Computed density of states near the Fermi level and Fermi velocity for crystals of three elements

The density of states near the Fermi level and Fermi velocity reported here for 12 crystals of three elements are calculated values. I obtained them with RPBE, as implemented in SIESTA 5.4.2, and list them in the table. For the geometries, I used structures relaxed beforehand with a different method, PBE. Unlike the other columns, the mean atomic mass is not a result of the calculations but is fixed by the formula.

| crystal | structure | DOS within 0.2 eV of the Fermi level (states/eV per atom) | mean Fermi velocity (×10⁵ m/s) | mean atomic mass (u) |
|---|---|---|---|---|
| V2PC | P4/mmm | 0.79 | 4.041 | 36.2 |
| VCo2Si | Heusler | 0.80 | 2.038 | 49.2 |
| Cr2AsP | P-6m2 | 0.59 | 4.008 | 52.5 |
| Nb2SiC | R-3m | 0.68 | 4.704 | 56.5 |
| Nb2AsP | P-6m2 | 0.41 | 3.040 | 72.9 |
| TaMoC2 | R-3m | 0.45 | 5.625 | 75.2 |
| Al2CuIr | P4/mmm | 0.28 | 6.607 | 77.4 |
| In2TeC | R-3m | 0.33 | 8.032 | 92.3 |
| TaWC2 | R-3m | 0.38 | 7.339 | 97.2 |
| TaCrCo | P3m1 | 0.81 | 2.728 | 97.3 |
| VNiPt | Imm2 | 0.84 | 3.478 | 101.6 |
| TaCoRe | P3m1 | 0.95 | 3.311 | 142.0 |

The density of states near the Fermi level and the Fermi velocity broadly run against each other in this table. A higher density of states near the Fermi level usually comes with a lower Fermi velocity. I find a departure from this tendency in V2PC and Nb2AsP. The density of states near the Fermi level is 0.79 states/eV per atom for V2PC and 0.41 states/eV per atom for Nb2AsP, so it is higher for V2PC, yet the Fermi velocity of V2PC, 4.041 ×10⁵ m/s, is higher than the 3.040 ×10⁵ m/s of Nb2AsP. The mean density of states near the Fermi level is 0.85 states/eV per atom among the 3 crystals that contain cobalt and 0.53 states/eV per atom among those that do not. In this set, the density of states near the Fermi level is highest for TaCoRe and lowest for Al2CuIr, at 0.95 states/eV per atom and 0.28 states/eV per atom respectively.